Calculated band gap and elastic constant C44 of crystals that contain calcium

The table lists 8 crystals that contain calcium with their band gap and elastic constant C44. We calculate all values with vdW-DF-cx in SIESTA 5.4.2.

| crystal | band gap (eV) | C44 (GPa) |
|---|---|---|
| CaAl2 (P6/mmm) | 0.00 | 48.0 |
| Ca3PbO (Pm-3m) | 0.00 | 54.8 |
| BaCaNb2O6 (Fm-3m) | 0.00 | 68.0 |
| CaZnTe2 (R-3m) | 0.52 | 21.9 |
| CaMgGe (half-Heusler) | 0.91 | 22.4 |
| CaS (rock salt) | 2.29 | 33.8 |
| CaAl2S4 (spinel) | 2.46 | 31.4 |
| CaSiF6 (Fm-3m) | 7.42 | 8.9 |

As a rule, a larger band gap comes with a lower elastic constant C44. The rule is a tendency, not a law. An exception is CaS against CaZnTe2: CaS has the larger band gap of the two (2.29 eV against 0.52 eV), yet its elastic constant C44 of 33.8 GPa is higher than that of CaZnTe2 (21.9 GPa). At the top of the elastic constant C44 scale stands BaCaNb2O6, with 68.0 GPa. At the bottom stands CaSiF6, with 8.9 GPa.